Calculated densities for crystals of space group P6_3/mmc

Calculations with PBEsol in SIESTA give the densities shown here. The set holds 16 crystals of space group P6_3/mmc. The mean atomic mass is not a calculated result. It follows from the formula.

| crystal | mean atomic mass (u) | density (g/cm³) |
|---|---|---|
| HfAlPd2 | 104.58 | 10.5 |
| GaAuO2 | 74.67 | 10.2 |
| TaPbTe3 | 154.19 | 8.7 |
| MgAg2Pb | 111.81 | 8.4 |
| SrAgBi | 134.82 | 7.6 |
| TlGeN2 | 76.26 | 7.5 |
| TiMn2 | 52.58 | 7.2 |
| Zr2InC | 77.32 | 7.1 |
| SrIn2 | 105.75 | 6.1 |
| LaZnSi | 77.46 | 5.9 |
| ZrBeSi | 42.77 | 5.0 |
| BaNaPdH3 | 44.96 | 4.8 |
| RbZrBr3 | 83.28 | 4.6 |
| Ti3AlC2 | 32.43 | 4.3 |
| NaBeAs | 35.64 | 3.2 |
| Li3Mg | 11.28 | 0.9 |

At the top of the range is HfAlPd2, with the highest density: 10.5 g/cm³. At the bottom is Li3Mg, with 0.9 g/cm³. In most cases, the mean atomic mass is higher when the density is higher. This is a tendency, not a law. Take GaAuO2 and SrIn2. GaAuO2 has the higher density, 10.2 g/cm³ against 6.1 g/cm³. But its mean atomic mass is lower, 74.67 u against 105.75 u. Although its atoms are heavier, SrIn2 is less dense than GaAuO2. The reason lies in the volumes. Each atom in SrIn2 takes up 28.81 Å³, each in GaAuO2 only 12.13 Å³. Dividing mean atomic mass by volume per atom gives the density. Look also at TiMn2 and RbZrBr3. With 7.2 g/cm³, TiMn2 has the higher density of the two, while RbZrBr3 has 4.6 g/cm³. In mean atomic mass, though, TiMn2 comes out lower, with 52.58 u against 83.28 u for RbZrBr3. Density depends on two things: mean atomic mass and volume per atom. The atoms of RbZrBr3 are heavier than those of TiMn2. They also take up more room, 30.01 Å³ against 12.18 Å³. That makes RbZrBr3 the less dense crystal.